For 9 crystals of the NiAs type, the lattice parameter a, density and formation energy were calculated with optB88-vdW using SIESTA, and the results are given in the table.

| crystal | a (Å) | density (g/cm³) | formation energy (eV/atom) |
|---|---|---|---|
| NiBi | 4.1949 | 11.1 | 0.191 |
| GeTe | 4.2463 | 5.7 | -0.061 |
| HgTe | 4.2990 | 9.3 | -0.086 |
| NiSn | 3.9960 | 8.4 | -0.098 |
| PbTe | 4.5682 | 7.6 | -0.408 |
| ZnSe | 3.8479 | 6.0 | -0.440 |
| MoN | 2.8726 | 9.0 | -0.800 |
| BaO | 3.8053 | 6.1 | -2.989 |
| SrO | 3.5608 | 5.0 | -3.156 |

The lattice parameter a is largest for PbTe (4.5682 Å) and smallest for MoN (2.8726 Å). Crystals with a higher formation energy tend to have a larger lattice parameter a as well.

One deviation is seen for NiBi compared with PbTe: the formation energy is higher for NiBi (0.191 eV/atom) than for PbTe (-0.408 eV/atom), whereas the lattice parameter a of NiBi (4.1949 Å) is smaller than that of PbTe (4.5682 Å). The 3 crystals that contain tellurium have a mean lattice parameter a of 4.3712 Å, compared with 3.7129 Å for the remaining crystals.